### Computed formation energies across crystals of three elements

For 16 crystals of three elements I computed the formation energies with PBE in GPAW, and the results are collected in the table below. The mean atomic mass in the table is not a calculated result but follows directly from the formula.

```
crystal    structure  mean atomic mass (u)  formation energy (eV/atom)
Hf3TiO8         Cmmm                    59                      -3.202
KLaTe2          R-3m                   108                      -1.495
Zn2SnO3         P3m1                    50                      -1.196
Zn4CoO5         Immm                    40                      -1.107
Ti3MoN2       C222_1                    45                      -1.054
YSc2Sb3         Immm                    91                      -1.014
SnPb3S4        Pm-3m                   109                      -0.501
Al6CuRu2        C2/m                    48                      -0.462
TiNbSi2         Immm                    49                      -0.458
Cr3Mo3Si2        R32                    63                      -0.288
Al5Cu4Au        C2/m                    59                      -0.252
Ge2SeS          Pmmn                    64                      -0.225
GaCo4Ge3      Pmc2_1                    65                      -0.198
WSiGe             Pm                    95                      -0.108
SnPbP2          P2/m                    97                       0.017
ZnAl3Ga4          Cm                    53                       0.068
```

The formation energy is highest for ZnAl3Ga4, at 0.068 eV/atom, and lowest for Hf3TiO8, at -3.202 eV/atom. Sorting by formation energy tells little about the mean atomic mass here, as the two do not appear to be related. For the 3 crystals that contain oxygen, the mean formation energy is -1.835 eV/atom. The rest of the table averages -0.459 eV/atom.